### Computed shear modulus and density across crystals that contain copper

For 10 crystals that contain copper I computed the shear modulus and density with MACE-MPA-0 in MACE, and the results are collected in the table below.

| crystal | structure | shear modulus (GPa) | density (g/cm³) |
|---|---|---|---|
| Al4CuAg | P4/mmm | 20 | 4.199 |
| In3CoCu | P3m1 | 38 | 8.319 |
| HfMnCu2S4 | I-42m | 18 | 4.924 |
| Co3Ni4Cu3 | P4mm | 84 | 8.866 |
| TaCu2 | P6/mmm | 67 | 12.272 |
| Al3Cu4AgPt2 | Cm | 40 | 9.168 |
| ScIn3Cu4O8 | C2/m | 34 | 5.692 |
| Co3NiCu4 | P4/mmm | 67 | 8.877 |
| CuRh2Te4 | spinel | 22 | 7.645 |
| AlGaCu2O4 | P-3m1 | 64 | 5.500 |

Looking at the density, the extremes are TaCu2 at 12.272 g/cm³ and Al4CuAg at 4.199 g/cm³. There is a general tendency for the shear modulus to be higher where the density is higher, with some exceptions. One pair that goes against the trend is In3CoCu and AlGaCu2O4. The density is 8.319 g/cm³ for In3CoCu and 5.500 g/cm³ for AlGaCu2O4, while the shear modulus is 38 GPa and 64 GPa, so the shear modulus of In3CoCu is lower despite its higher density.